## Computed maximum zone-centre phonon frequency without LO shift, density, isotopically pure lattice thermal conductivity at 300 K and linear thermal expansion coefficient at 300 K for crystals of four elements

Using UPET 0.3.1 with PET-OMAD-S, we computed the maximum zone-centre phonon frequency without LO shift, density, isotopically pure lattice thermal conductivity at 300 K and linear thermal expansion coefficient at 300 K of 6 crystals of four elements, and the table reports the results.

```
crystal	structure	max. phonon at Γ, no LO shift (cm⁻¹)	density (g/cm³)	lattice thermal conductivity at 300 K, single isotopes (W/(m K))	linear thermal expansion at 300 K (×10⁻⁶/K)
Al2InAsP2	I-4m2	413	3.711	24	3.6
AlGa2AsP2	I-4m2	427	3.987	25	4.8
CaSnB2O6	R-3	1212	4.177	10	6.3
MgSnB2O6	R-3	1222	4.497	15	6.8
ZnCdTeSe	Pmm2	186	5.700	5	7.0
Ba2HfTiO6	Fm-3m	771	7.404	7	9.4
```

Sorted by linear thermal expansion coefficient at 300 K, the crystals appear in exactly the same order as when sorted by density, without exception. Averaged over the 3 crystals that contain oxygen, the linear thermal expansion coefficient at 300 K is 7.5 ×10⁻⁶/K. For the remaining crystals, the average is 5.1 ×10⁻⁶/K.